For 6 crystals of space group Fm-3m that contain iodine, the table gives the minimum direct gap and lattice parameter a as calculated with PBE using CP2K 2026.2.

```
crystal,minimum direct gap (eV),a (Å)
Na2PtI6,0.26,11.293
Na3ScI6,2.14,11.944
Rb2PtI6,0.48,11.600
Cs3ScI6,2.44,13.070
Rb3ScI6,2.36,12.740
K3ScI6,2.30,12.453
```

At 2.44 eV, the minimum direct gap of Cs3ScI6 is the largest in the table. That of Na2PtI6, at 0.26 eV, is the smallest. Sorted by lattice parameter a, the crystals fall in exactly the same order as sorted by minimum direct gap. The series Na3ScI6 2.14 eV, K3ScI6 2.30 eV, Rb3ScI6 2.36 eV, Cs3ScI6 2.44 eV changes a single element down its group, and the minimum direct gap increases throughout.